Computed minimum direct gap, formation energy and effective hole mass, crystals that contain oxygen

Included here are 10 crystals that contain oxygen, each with its minimum direct gap, formation energy and effective hole mass. The calculations were carried out in VASP 6.6.1 at the SCAN level.

```
crystal,structure,minimum direct gap (eV),formation energy (eV/atom),hole mass (mₑ)
Ta2MoO8,Cmm2,1.908,-2.721,2.33
NbGeAsO6,P312,1.145,-1.749,0.58
LaLuTa2O8,P2,4.685,-3.544,2.47
LaAl2BiO6,P-3m1,2.813,-2.744,1.93
LiTaNbHO6,R3,3.652,-2.421,1.68
ZrAlAg2BO6,R3m,1.558,-2.189,3.18
Sr2ZrPbO6,Fm-3m,2.977,-2.753,1.30
LaTaSn2O6,Fm-3m,1.514,-2.225,0.47
Mg4SiGeO8,F-43m,4.726,-2.881,2.09
Sr2ZrSnO6,Fm-3m,4.946,-3.101,1.22
```

The largest minimum direct gap in the table belongs to Sr2ZrSnO6 (4.946 eV), and the smallest to NbGeAsO6 (1.145 eV). On the whole, formation energy and minimum direct gap move in opposite directions: where the formation energy is higher, the minimum direct gap tends to be smaller. LiTaNbHO6 and LaAl2BiO6 go against this tendency. The formation energy of LiTaNbHO6 is higher (-2.421 eV/atom compared with -2.744 eV/atom), but its minimum direct gap, at 3.652 eV, is larger than the 2.813 eV of LaAl2BiO6.